# Computed maximum zone-centre phonon frequency without LO shift, Debye temperature and bulk modulus, crystals that contain tungsten

Entries: 6 crystals that contain tungsten. Columns: maximum zone-centre phonon frequency without LO shift, Debye temperature and bulk modulus, as calculated with MACE-MPA-0 in MACE. The mean atomic mass is not a calculated result. It follows from the formula.

```
crystal          max. phonon at Γ, no LO shift (cm⁻¹)  mean atomic mass (u)  elastic Debye temperature (K)  bulk modulus (GPa)
NaW2S4 (P2/m)                                  376.41                  74.1                         272.65               40.67
Nb3Pt4WSi4 (Pm)                                379.56                 112.9                         349.89              267.70
NbWMo3 (Fmm2)                                  238.21                 112.9                         402.38              302.42
TiRuWN3 (Pm)                                   508.05                  62.5                         422.50              213.81
TiRu2W (P4/mmm)                                270.80                 108.5                         428.66              279.30
TiNbWN3 (Pm)                                   528.32                  61.1                         589.67              347.25
```

The bulk modulus spans 40.67 GPa (NaW2S4) to 347.25 GPa (TiNbWN3). Where the bulk modulus is higher, the Debye temperature is higher in most cases.

The comparison between Nb3Pt4WSi4 and TiRuWN3 breaks the pattern. The bulk modulus is 267.70 GPa for Nb3Pt4WSi4 and 213.81 GPa for TiRuWN3, but the Debye temperature of Nb3Pt4WSi4, 349.89 K, is lower than the 422.50 K found for TiRuWN3. The mean bulk modulus is 305.79 GPa among the 3 crystals that contain niobium and 177.93 GPa among the rest.